# Point defects in crystals that contain molybdenum: density of states near the Fermi level and distance to the site's neighbours

This memo reports density of states near the Fermi level and distance to the site's neighbours for 11 point defects in crystals that contain molybdenum. All values come from PBE+D3(BJ) calculations in the unnamed plane-wave code.

| crystal | crystal structure | defect | DOS within 0.4 eV of the Fermi level (states/eV per atom) | mean distance to neighbours (Å) |
|---|---|---|---|---|
| NbMo3Se8 | P-6m2 | Sb-doped, cell of 48 atoms | 0.178 | 2.74 |
| VMo3S8 | Imm2 | W-doped, cell of 24 atoms | 0.239 | 2.39 |
| TiPdMoS6 | Cm | Sb-doped, cell of 45 atoms | 0.299 | 2.82 |
| WMoTe2Se2 | Pm | 6.25% Sb | 0.305 | 2.76 |
| WMoTe4 | P2_1/m | Se-doped, cell of 24 atoms | 0.329 | 2.54 |
| TaMoS4 | P-6m2 | W-doped, cell of 24 atoms | 0.330 | 2.42 |
| W2Mo2Te5Se3 | Pm | 10% Sb | 0.351 | 2.75 |
| ReMo3S8 | Pmm2 | 12.5% Br | 0.447 | 2.66 |
| NbMoSeS3 | P3m1 | P-doped, cell of 24 atoms | 0.458 | 2.43 |
| NbMoS4 | Cm | As-doped, cell of 36 atoms | 0.473 | 2.59 |
| WMo2SnTe8 | Pm | Sb-doped, cell of 24 atoms | 0.478 | 2.80 |

The table shows no clear relation between the density of states near the Fermi level and the distance to the site's neighbours.